# A table of calculated volume per atom and isotopically pure lattice thermal conductivity at 300 K for crystals of space group P3m1

Calculations with PET-OMat-S+D3(BJ) in UPET gave the volume per atom and isotopically pure lattice thermal conductivity at 300 K for 9 crystals of space group P3m1, which are tabulated below.

| crystal | volume per atom (Å³) | lattice thermal conductivity at 300 K, single isotopes (W/(m K)) |
|---|---|---|
| Cd3TeS2 | 28.14 | 2.3 |
| CuInS2 | 20.91 | 4.9 |
| Zn2TeS | 23.74 | 7.5 |
| Al2BAs3 | 19.77 | 32.2 |
| GaAlAs2 | 22.84 | 35.9 |
| ScGaN2 | 12.92 | 49.3 |
| Al3As2P | 21.89 | 50.1 |
| ScAlN2 | 12.30 | 69.1 |
| Al5GaN6 | 10.59 | 137.8 |

- Across the table, the isotopically pure lattice thermal conductivity at 300 K mostly decreased where the volume per atom increased.
- Against this tendency, the volume per atom of GaAlAs2 (22.84 Å³) exceeded that of CuInS2 (20.91 Å³), while the isotopically pure lattice thermal conductivity at 300 K of GaAlAs2, at 35.9 W/(m K), was higher than that of CuInS2, at 4.9 W/(m K).
- A second deviation was observed for Al3As2P, whose volume per atom of 21.89 Å³ exceeded the 19.77 Å³ of Al2BAs3, and whose isotopically pure lattice thermal conductivity at 300 K of 50.1 W/(m K) was nonetheless higher than that of Al2BAs3 (32.2 W/(m K)).
- The largest volume per atom in the table was found for Cd3TeS2, at 28.14 Å³, and the smallest for Al5GaN6, at 10.59 Å³.
- Grouping the crystals showed a mean volume per atom of 11.94 Å³ for the 3 that contain nitrogen, against 22.88 Å³ for all others.